Each row of the table is one of 7 crystals of space group P-6m2. The columns hold bulk modulus, minimum direct gap, formation energy and lattice parameter a. These were obtained from calculations with HSE06 in VASP.

| crystal | bulk modulus (GPa) | minimum direct gap (eV) | formation energy (eV/atom) | a (Å) |
|---|---|---|---|---|
| Y2CuAgO4 | 118 | 3.89 | -2.51 | 3.5131 |
| Sc2CuAgO4 | 139 | 3.64 | -2.51 | 3.2265 |
| Al2CuAgO4 | 177 | 3.46 | -2.15 | 2.8731 |
| Ga2CuAgO4 | 162 | 3.08 | -1.39 | 2.9938 |
| CsZnP | 36 | 1.53 | -0.45 | 4.1286 |
| CsZnSb | 25 | 1.15 | -0.47 | 4.5905 |
| CsZnAs | 35 | 1.13 | -0.52 | 4.2718 |

The bulk modulus ranges from 25 GPa for CsZnSb to 177 GPa for Al2CuAgO4. Sorting the table by bulk modulus in rising order sorts it by lattice parameter a in falling order. No crystal is out of place.

Of the crystals in the table, 4 contain oxygen. Their mean bulk modulus is 149 GPa. For the rest the mean is 32 GPa. Going down the group in the series CsZnP 36 GPa, CsZnAs 35 GPa, CsZnSb 25 GPa, the bulk modulus decreases at every step.